## The maximum zone-centre phonon frequency without LO shift, heat capacity at 300 K, Debye temperature and longitudinal speed of sound of crystals of space group Pnnm

The table lists the maximum zone-centre phonon frequency without LO shift, heat capacity at 300 K, Debye temperature and longitudinal speed of sound of 14 crystals of space group Pnnm. All values were calculated with PBEsol in Quantum ESPRESSO.

| crystal | max. phonon at Γ, no LO shift (cm⁻¹) | isobaric heat capacity at 300 K (J/(K·mol of atoms)) | elastic Debye temperature (K) | longitudinal speed of sound (km/s) |
|---|---|---|---|---|
| OsP2 | 537.5 | 21 | 558.3 | 6.83 |
| OsS2 | 516.2 | 21 | 495.7 | 6.27 |
| RuP2 | 510.6 | 21 | 656.3 | 8.01 |
| CuS2 | 504.4 | 23 | 382.6 | 5.67 |
| FeP2 | 494.9 | 20 | 796.4 | 8.93 |
| FeS2 | 483.7 | 20 | 730.5 | 8.39 |
| OsAs2 | 322.6 | 23 | 433.6 | 5.64 |
| RuAs2 | 305.7 | 23 | 478.1 | 6.21 |
| RuSe2 | 289.2 | 23 | 421.1 | 5.80 |
| FeTe2 | 281.3 | 24 | 373.5 | 5.13 |
| CdCl2 | 273.9 | 24 | 207.5 | 3.52 |
| CaCl2 | 248.3 | 24 | 258.4 | 4.14 |
| RuTe2 | 245.8 | 24 | 339.0 | 5.05 |
| CaI2 | 193.8 | 25 | 141.0 | 2.72 |

- OsP2 has the highest maximum zone-centre phonon frequency without LO shift in the table, at 537.5 cm⁻¹. CaI2 has the lowest, at 193.8 cm⁻¹.
- In most pairs of crystals, the one with the higher heat capacity at 300 K has the lower maximum zone-centre phonon frequency without LO shift.
- OsP2 and FeP2 break the tendency. With 21 J/(K·mol of atoms), the heat capacity at 300 K of OsP2 is higher than the 20 J/(K·mol of atoms) of FeP2. Its maximum zone-centre phonon frequency without LO shift, 537.5 cm⁻¹, is higher than the 494.9 cm⁻¹ of FeP2.
- Another counterexample is OsS2 compared with FeS2. OsS2 has the higher heat capacity at 300 K (21 J/(K·mol of atoms) vs. 20 J/(K·mol of atoms)). Its maximum zone-centre phonon frequency without LO shift is higher (516.2 cm⁻¹ vs. 483.7 cm⁻¹).
- Of the crystals listed, 3 contain phosphorus. Their maximum zone-centre phonon frequency without LO shift averages 514.3 cm⁻¹, against 333.2 cm⁻¹ for the others.